## Computed ionisation energy, mean nearest-neighbour distance and band gap: single layers

GPAW calculations with RPBE+D3 give the ionisation energy, mean nearest-neighbour distance and band gap listed here for 6 single layers.

```
crystal    ionisation energy (eV)  mean nearest-neighbour distance (Å)  band gap (eV)
SbAsTe2Se                    4.83                                2.903          0.734
AlBAs2                       5.03                                2.079          1.266
AlBN2                        5.19                                1.546          3.286
AlBP2                        5.20                                1.981          1.719
InTe                         5.38                                2.836          1.516
SnSe2                        5.96                                2.746          0.853
```

Where the mean nearest-neighbour distance is larger, the band gap is usually smaller. Compare InTe and AlBAs2: the mean nearest-neighbour distance is larger for InTe (2.836 Å, against 2.079 Å), but the band gap is larger (1.516 eV, against 1.266 eV). Of all crystals here, SbAsTe2Se has the largest mean nearest-neighbour distance and AlBN2 the smallest.